# Mean nearest-neighbour distance and surface energy across films with (110) faces that contain sulfur

The numbers below are calculated, not measured: mean nearest-neighbour distance and surface energy for 7 films with (110) faces that contain sulfur, obtained with PET-OMat-S+D3(BJ) in UPET.

| crystal | crystal structure | film | mean nearest-neighbour distance (Å) | surface energy (J/m²) |
|---|---|---|---|---|
| AgGaS2(110) | I-42d | 5.9 Å | 2.2937 | 0.6 |
| ZnS(110) | zinc blende | 9.5 Å | 2.2937 | 0.7 |
| CuInS2(110) | I-42d | 7.8 Å | 2.2963 | 0.7 |
| TiSnS4(110) | Imma | 7.5 Å | 2.3956 | 0.5 |
| InAgS2(110) | I-42d | 4.1 Å | 2.4375 | 0.5 |
| CdS(110) | zinc blende | 18.8 Å | 2.5151 | 0.6 |
| HgS(110) | zinc blende | 14.6 Å | 2.5264 | 0.4 |

As a rough rule, crystals with a higher surface energy here tend to have a smaller mean nearest-neighbour distance, though not in every case. CdS(110) and TiSnS4(110) go against the trend. The surface energy is higher for CdS(110) (0.6 J/m² versus 0.5 J/m²), but the mean nearest-neighbour distance of CdS(110) (2.5151 Å) is larger than that of TiSnS4(110) (2.3956 Å).